For 10 point defects in crystals that contain iodine we collect here the defect formation energy and maximum shift of a host atom, obtained from calculations with PET-OMat-S in UPET 0.3.1.

| crystal | crystal structure | defect | defect formation energy (eV) | max. shift of a host atom (Å) |
|---|---|---|---|---|
| CsKIBr | Pmm2 | Br vacancy, +1% biaxial strain in the (100) plane, cell of 31 atoms | 3.366 | 0.62 |
| La2I3Br3 | P-6 | La vacancy (next to 3 Br and 6 I), cell of 23 atoms | 8.364 | 1.55 |
| Li4PbSe2I2 | P4/mmm | Pb vacancy, cell of 35 atoms | 2.409 | 0.06 |
| Na3ICl2 | P-3m1 | H interstitial, +2.4% biaxial strain in the (0001) plane, cell of 25 atoms | 2.190 | 0.14 |
| LiIO3 | P6_3 | Li vacancy, cell of 29 atoms | 4.331 | 0.51 |
| Nb3C2I | P-3m1 | C vacancy, cell of 23 atoms | 1.385 | 0.14 |
| Ca2IN | R-3m | Ca vacancy, cell of 27 atoms | 4.765 | 0.29 |
| CsI | CsCl type | I interstitial, cell of 33 atoms | 4.101 | 1.05 |
| CuI | zinc blende | Cu vacancy, cell of 31 atoms | -0.604 | 0.06 |
| LiPbIO | C2/m | I vacancy, cell of 23 atoms | 2.510 | 0.64 |

The defect formation energy spans a range from -0.604 eV for the Cu vacancy in CuI to 8.364 eV for the La vacancy in La2I3Br3. There is a general tendency for the defect formation energy to be higher where the maximum shift of a host atom is larger. A counterexample is provided by the I vacancy in LiPbIO and the Ca vacancy in Ca2IN. With a maximum shift of a host atom of 0.64 Å, the I vacancy in LiPbIO lies above the Ca vacancy in Ca2IN at 0.29 Å, but its defect formation energy, at 2.510 eV, is lower than the 4.765 eV found for the Ca vacancy in Ca2IN.

All defects considered here are neutral. Their energies are given for atoms exchanged with the pure elements.